For 9 crystals that contain zinc, the density, mean nearest-neighbour distance, minimum direct gap and effective electron mass were calculated with PBEsol using GPAW, and the values are given below.

| crystal | structure | density (g/cm³) | mean nearest-neighbour distance (Å) | minimum direct gap (eV) | electron mass (mₑ) |
|---|---|---|---|---|---|
| NaZnF3 | Pnma | 4.121 | 2.081 | 3.692 | 0.479 |
| Mg3ZnO4 | Cmmm | 4.438 | 2.104 | 3.362 | 0.302 |
| Mg4ZnCdO6 | P2/m | 5.102 | 2.118 | 2.539 | 0.289 |
| MgZnMo2O8 | P2 | 5.241 | 1.850 | 2.365 | 1.351 |
| ZnPbSb4O12 | P-31m | 6.733 | 2.036 | 2.196 | 0.322 |
| ZnCdSiO4 | Imma | 5.853 | 1.892 | 1.092 | 0.246 |
| ZrZnCu2Se4 | I-42m | 5.518 | 2.425 | 0.776 | 0.596 |
| Zn2InAgSe4 | I-42m | 5.630 | 2.490 | 0.407 | 0.050 |
| MgZnCd2O4 | Cm | 5.664 | 2.018 | 0.372 | 0.111 |

Crystals with a larger minimum direct gap tend to have a lower density. This tendency is not followed by ZnPbSb4O12 and Zn2InAgSe4. Although ZnPbSb4O12 has the larger minimum direct gap (2.196 eV, compared with 0.407 eV for Zn2InAgSe4), its density of 6.733 g/cm³ is higher than the 5.630 g/cm³ of Zn2InAgSe4. The lowest density was calculated for NaZnF3 and the highest for ZnPbSb4O12, with values of 4.121 g/cm³ and 6.733 g/cm³ respectively.